Here we report the maximum shift of a host atom, defect formation energy and outward shift of the neighbours for 10 tungsten vacancies, all calculated with PET-OMat-S using UPET.

\begin{tabular}{lrrrrr}
\hline
crystal & crystal structure & defect & max. shift of a host atom (Å) & defect formation energy (eV) & mean outward shift of neighbours (Å) \\
\hline
Tl2WCl6 & Fm-3m & W vacancy, cell of 35 atoms & 0.8 & 1.2 & 0.36 \\
WMoAsP3 & Cm & W vacancy, cell of 35 atoms & 0.3 & 1.9 & -0.03 \\
WMoN2 & P6\_3/mmc & W vacancy, cell of 31 atoms & 0.2 & 0.2 & 0.02 \\
ZrHf2W3N6 & P-6 & W vacancy (6-fold site), cell of 35 atoms & 0.2 & 1.5 & 0.14 \\
W2Si3Ge & Amm2 & W vacancy (next to 2 Ge and 8 Si), cell of 35 atoms & 0.1 & 3.0 & -0.04 \\
W2MoSi4Ge2 & Cm & W vacancy (next to 5 Ge and 5 Si), cell of 26 atoms & 0.1 & 2.5 & -0.04 \\
Hf2TiWC4 & C2/m & W vacancy, cell of 31 atoms & 0.1 & 5.4 & 0.08 \\
WN & wurtzite & W vacancy, cell of 35 atoms & 0.1 & 1.9 & 0.07 \\
TiW7 & P2/m & W vacancy (site 3 of 4), cell of 31 atoms & 0.1 & 3.6 & -0.04 \\
W3Mo5 & Pmmm & W vacancy (next to 6 Mo and 2 W), cell of 31 atoms & 0.0 & 3.1 & -0.03 \\
\hline
\end{tabular}

Crystals with a higher defect formation energy mostly have a smaller maximum shift of a host atom. The tendency does not hold for the W vacancy in Hf2TiWC4 and the W vacancy in W3Mo5. Although the W vacancy in Hf2TiWC4 has a higher defect formation energy (5.4 eV, against 3.1 eV for the W vacancy in W3Mo5), its maximum shift of a host atom of 0.1 Å is larger than the 0.0 Å of the W vacancy in W3Mo5. The W vacancy in Hf2TiWC4 has the highest defect formation energy in the table, at 5.4 eV, and the W vacancy in WMoN2 has the lowest, at 0.2 eV.